For 17 crystals of four elements I computed the density and volume per atom with PBEsol in VASP 6.6.1, and the results are collected in the table below. The mean atomic mass given in the table is derived from the formula alone.

```
crystal      structure  density (g/cm³)  volume per atom (Å³)  mean atomic mass (u)
AlGa6As4N3         R3m            5.319                17.549                 56.22
ZnCoSi2As2         R3m            5.728                15.960                 55.05
TiNb2CN2          Imm2            7.351                10.305                 45.62
TiSi2GeO8           Pm            4.753                 8.870                 25.39
Zn3Hg5Se4S4         Cm            6.916                24.660                102.70
AlGaIn2S6           R3            4.404                19.557                 51.87
NaLaSn2O6         Amm2            6.220                13.223                 49.53
LiAgB2S4           I-4            3.636                15.108                 33.08
BaTi2PbO6       Pmc2_1            7.079                12.579                 53.63
CaTi2PbO6         Amm2            6.118                11.915                 43.90
TiAl3Co3W         R-3m            7.901                12.859                 61.18
Na2LiAlH6        Fm-3m            1.479                 9.649                  8.60
Cu2AuPdSn4        Pmm2            9.507                19.766                113.17
Hf2NbSnO8         Amm2            8.687                11.097                 58.05
InAu4Pd2Bi      P4/mmm           15.332                17.932                165.56
Au2Pd10SeS      I4/mmm           12.034                15.466                112.08
Ge3Sn3P7N          P-6            3.824                24.964                 57.49
```

- On the whole, a higher mean atomic mass goes along with a higher density in this set.
- One pair that goes against the trend is Ge3Sn3P7N and TiNb2CN2. The mean atomic mass is 57.49 u for Ge3Sn3P7N and 45.62 u for TiNb2CN2, while the density is 3.824 g/cm³ and 7.351 g/cm³, so the density of Ge3Sn3P7N is lower despite its higher mean atomic mass.
- Although its atoms are heavier, Ge3Sn3P7N is the less dense of the two because they take up more room, with a volume per atom of 24.964 Å³ against 10.305 Å³ for TiNb2CN2. Since density is mean atomic mass divided by volume per atom, the larger volume accounts for it.
- Averaged over the 3 entries that contain palladium, the density is 12.291 g/cm³, while the remaining crystals average 5.673 g/cm³.
- Looking at the density, the extremes are InAu4Pd2Bi at 15.332 g/cm³ and Na2LiAlH6 at 1.479 g/cm³.